# Phosphorus-doped crystals, computed substitution energy, distance to the site's neighbours and change in volume per atom

This entry records calculated substitution energy, distance to the site's neighbours and change in volume per atom for 9 phosphorus-doped crystals. All values were obtained with r2SCAN as implemented in VASP.

<table>
<tr><th>crystal</th><th>crystal structure</th><th>defect</th><th>substitution energy (eV)</th><th>mean distance to neighbours (Å)</th><th>change in volume (%)</th></tr>
<tr><td>PbSe</td><td>rock salt</td><td>P-doped, cell of 32 atoms</td><td>2.072</td><td>2.96</td><td>-1.31</td></tr>
<tr><td>Si3Ge</td><td>Imm2</td><td>P-doped, cell of 32 atoms</td><td>0.276</td><td>2.36</td><td>-0.83</td></tr>
<tr><td>Nb4N5</td><td>I4/m</td><td>P-doped, cell of 36 atoms</td><td>3.141</td><td>2.42</td><td>2.35</td></tr>
<tr><td>Cd3Hg3Se4S2</td><td>P3m1</td><td>P-doped, cell of 36 atoms</td><td>1.532</td><td>2.48</td><td>-0.94</td></tr>
<tr><td>PaSO</td><td>half-Heusler</td><td>P-doped, cell of 24 atoms</td><td>1.399</td><td>2.63</td><td>0.47</td></tr>
<tr><td>Si3C</td><td>P-4m2</td><td>P-doped, cell of 32 atoms</td><td>-1.032</td><td>2.34</td><td>3.47</td></tr>
<tr><td>Cu2ZnSnSe4</td><td>I-42m</td><td>P-doped, cell of 32 atoms</td><td>1.913</td><td>2.43</td><td>-1.59</td></tr>
<tr><td>Si7Ge</td><td>I-42m</td><td>P-doped, cell of 32 atoms</td><td>0.288</td><td>2.34</td><td>-0.80</td></tr>
<tr><td>Ca3PbO</td><td>Pm-3m</td><td>P-doped, cell of 35 atoms</td><td>5.123</td><td>2.63</td><td>4.99</td></tr>
</table>

On the whole, the distance to the site's neighbours is larger where the substitution energy is higher, though the tendency is not strict. The tendency does not hold for P-doped Nb4N5 and P-doped PaSO. Although the substitution energy of P-doped Nb4N5 is higher (3.141 eV, compared with 1.399 eV), its distance to the site's neighbours of 2.42 Å is smaller than the 2.63 Å of P-doped PaSO. Of the crystals in the table, 3 contain silicon. Their mean distance to the site's neighbours is 2.35 Å, while that of the other crystals is 2.59 Å.

For the defect energies, the defects are neutral and atoms are exchanged with the pure elements.